**Work function and density of states near the Fermi level of films with (100) faces: calculated values**

Below are the work function and density of states near the Fermi level of 13 films with (100) faces, all calculated with optB86b-vdW using VASP. For the structures, I used the result of a relaxation with r2SCAN done before these runs.

| crystal | crystal structure | film | work function (eV) | DOS within 0.2 eV of the Fermi level (states/eV per atom) |
|---|---|---|---|---|
| La2Ni2Sn(100) | P4/mbm | 11.2 Å | 2.723 | 0.7 |
| ThAgPO(100) | P4/nmm | 9.9 Å | 3.479 | 0.1 |
| HfTiN2(100) | C2/m | 13.9 Å | 3.742 | 0.5 |
| Zr2Sb(100) | I4/mmm | 10.2 Å | 3.767 | 1.1 |
| Hf2In5(100) | P4/mbm | 15.3 Å | 3.962 | 0.8 |
| Al5Ag(100) | C2/m | 7.0 Å | 4.093 | 0.5 |
| ThNi2P2(100) | P4/nmm | 10.2 Å | 4.177 | 0.5 |
| NbWGe4(100) | C2/m | 12.5 Å | 4.354 | 0.6 |
| TiTaSi4(100) | Amm2 | 8.8 Å | 4.740 | 0.5 |
| NiPdGe2(100) | Pmn2_1 | 3.5 Å | 4.934 | 0.6 |
| NiSi(100) | Pmmn | 17.7 Å | 4.971 | 0.3 |
| WSiGe(100) | I4mm | 9.8 Å | 4.980 | 0.6 |
| PtIrSiGe(100) | Pmn2_1 | 10.8 Å | 5.005 | 0.4 |

There is no clear trend linking the work function to the density of states near the Fermi level in these results.